Crystals that contain zirconium: minimum direct gaps

The table lists the minimum direct gaps of 18 crystals that contain zirconium, calculated with HSE06 in Quantum ESPRESSO 7.5. All structures were taken from an earlier relaxation with r2SCAN. Mean atomic masses are taken from the formulas, not from the calculations.

| crystal | minimum direct gap (eV) | mean atomic mass (u) |
|---|---|---|
| Mg2ZrSiO6 (R3) | 6.4 | 26.4 |
| ZrHf3O8 (C222) | 6.0 | 62.9 |
| ZrO2 (I4_1/amd) | 5.8 | 41.1 |
| Zr3HfO8 (I-42m) | 5.7 | 48.3 |
| ZrO2 (Pca2_1) | 5.6 | 41.1 |
| K2ZrO3 (Pnma) | 5.3 | 36.2 |
| ZrO2 (P2_1/c) | 5.2 | 41.1 |
| Sr3ZrHfO7 (I4mm) | 5.1 | 53.7 |
| BaZrO3 (cubic perovskite) | 4.9 | 55.3 |
| ZrTiO4 (P2_1) | 4.3 | 33.8 |
| BaSrZrTiO6 (F-43m) | 3.9 | 46.0 |
| ZrZnN2 (P3m1) | 3.9 | 46.2 |
| Zr3Si3N8 (R3) | 3.6 | 33.6 |
| Zr2N2O (I4/mmm) | 3.1 | 45.3 |
| ZrSi3C4 (Amm2) | 2.5 | 27.9 |
| ZrS2 (Pca2_1) | 2.0 | 51.8 |
| LiZrAlPd (F-43m) | 1.4 | 57.9 |
| SrZrO2 (R3m) | 1.2 | 52.7 |

Mg2ZrSiO6 and SrZrO2 mark the two ends of the range in minimum direct gap, with 6.4 eV and 1.2 eV. No consistent trend connects the mean atomic masses to the minimum direct gaps in this set. Splitting the table by whether the crystals contain oxygen gives a mean minimum direct gap of 4.8 eV for those 13 and 2.7 eV for the others.